The longitudinal speed of sound, volume per atom and Young's modulus shown below were computed for 13 crystals that contain yttrium using PBEsol in VASP 6.6.1.

| crystal | structure | longitudinal speed of sound (km/s) | volume per atom (Å³) | Young's modulus (GPa) |
|---|---|---|---|---|
| SrYPb6 | Fm-3m | 2.6 | 28.8 | 46 |
| YPtBi | half-Heusler | 3.8 | 24.5 | 118 |
| LuYZnOs | F-43m | 3.9 | 19.4 | 117 |
| YMg | P-6m2 | 4.1 | 27.3 | 40 |
| Y3Mg2In | P-3m1 | 4.5 | 26.0 | 74 |
| Na2LiY3S6 | C2/m | 5.3 | 21.3 | 78 |
| YO | rock salt | 6.5 | 13.5 | 227 |
| YScIn2N4 | I-4m2 | 6.8 | 12.7 | 257 |
| YScGa2N4 | R-3m | 7.0 | 11.1 | 196 |
| YSc2InN4 | I4/mmm | 7.8 | 12.4 | 302 |
| YSc2GaN4 | Cmmm | 7.9 | 11.6 | 284 |
| Y2ScAlN4 | R3m | 8.1 | 12.0 | 285 |
| YScN2 | P4/mmm | 8.5 | 12.8 | 338 |

The longitudinal speed of sound ranges from 2.6 km/s for SrYPb6 to 8.5 km/s for YScN2. Crystals with a higher Young's modulus tend to have a higher longitudinal speed of sound as well. An example of an exception is provided by YPtBi and Y3Mg2In. The Young's modulus is higher for YPtBi (118 GPa) than for Y3Mg2In (74 GPa), but the longitudinal speed of sound is lower for YPtBi, at 3.8 km/s against 4.5 km/s.